**Table of density of states near the Fermi level and formation energy: crystals of space group Pm-3 that contain indium**

For 6 crystals of space group Pm-3 that contain indium, the density of states near the Fermi level and formation energy given here were computed at the PBE level using GPAW 26.7.0.

| crystal | DOS within 0.2 eV of the Fermi level (states/eV per atom) | formation energy (eV/atom) |
|---|---|---|
| InMo6As | 0.53 | 0.061 |
| Lu6InAu | 1.13 | -0.188 |
| V6AlIn | 1.68 | 0.001 |
| Nb6AlIn | 1.49 | -0.089 |
| AlInMo6 | 0.51 | -0.029 |
| Mn6AlIn | 1.45 | 0.200 |

The highest density of states near the Fermi level in the table belongs to V6AlIn (1.68 states/eV per atom), and the lowest to AlInMo6 (0.51 states/eV per atom). Comparing the formation energy with the density of states near the Fermi level across the table reveals no consistent pattern.